**Table of calculated band gap and mean nearest-neighbour distance for crystals of space group R3**

The table below lists the band gap and mean nearest-neighbour distance of 11 crystals of space group R3, calculated with PBE in VASP.

```
crystal        band gap (eV)  mean nearest-neighbour distance (Å)
Ga7Sb3As4              0.000                                 2.54
Co3IrSi3Ge             0.000                                 2.36
TaWMoN3                0.000                                 2.20
CdCuSn2O6              0.000                                 2.10
ScTiBi2O6              0.000                                 2.09
ScTi2BiO6              0.000                                 2.06
Y2AlInO6               3.394                                 2.04
FeRuSb2O6              0.000                                 2.03
Li2PbTeO6              1.016                                 1.99
Sc4Al2GaInO12          3.709                                 1.97
Li2TiMoO6              2.626                                 1.87
```

- Crystals with a larger mean nearest-neighbour distance tend to have a smaller band gap, although the relation is not strict.
- Not every pair follows the trend, however. Y2AlInO6 has a larger mean nearest-neighbour distance than Li2PbTeO6, with 2.04 Å compared with 1.99 Å, but its band gap of 3.394 eV is larger than the 1.016 eV of Li2PbTeO6.
- The mean nearest-neighbour distance ranges from 1.87 Å for Li2TiMoO6 to 2.54 Å for Ga7Sb3As4.

The band gaps obtained with PBE tend to be smaller than those found by measurement.